## Computed densities for a set of crystals that contain lithium

This table collects the densities of 6 crystals that contain lithium. The values come from RPBE calculations carried out in the unnamed plane-wave code. Unlike the other columns, the mean atomic mass requires no calculation, only the formula.

```
crystal              density (g/cm³)  mean atomic mass (u)
Li8Te3O (Pm-3m)                 3.21                  37.9
LiAlO2 (R-3m)                   3.21                  16.5
Li2Co3Ni3C2 (P-4m2)             6.08                  39.1
LiAu (CsCl type)               10.58                 102.0
Li8S3O (Pm-3m)                  1.64                  14.0
Li8Se3O (Pm-3m)                 2.66                  25.7
```

No crystal in the table exceeds the density of LiAu, which is 10.58 g/cm³. None falls below that of Li8S3O, which is 1.64 g/cm³. Crystals with a higher mean atomic mass tend to have a higher density as well.

The trend does not hold for Li8Se3O against LiAlO2. Although Li8Se3O has a higher mean atomic mass, 25.7 u compared with 16.5 u, its density of 2.66 g/cm³ is lower than the 3.21 g/cm³ of LiAlO2. With a volume per atom of 16.0 Å³ against 8.5 Å³ for LiAlO2, Li8Se3O is the less dense of the two. Its heavier atoms do not offset this. Density is the ratio of mean atomic mass to volume per atom.

Measured volumes are usually slightly smaller than those from RPBE, so the calculated densities are slightly too low.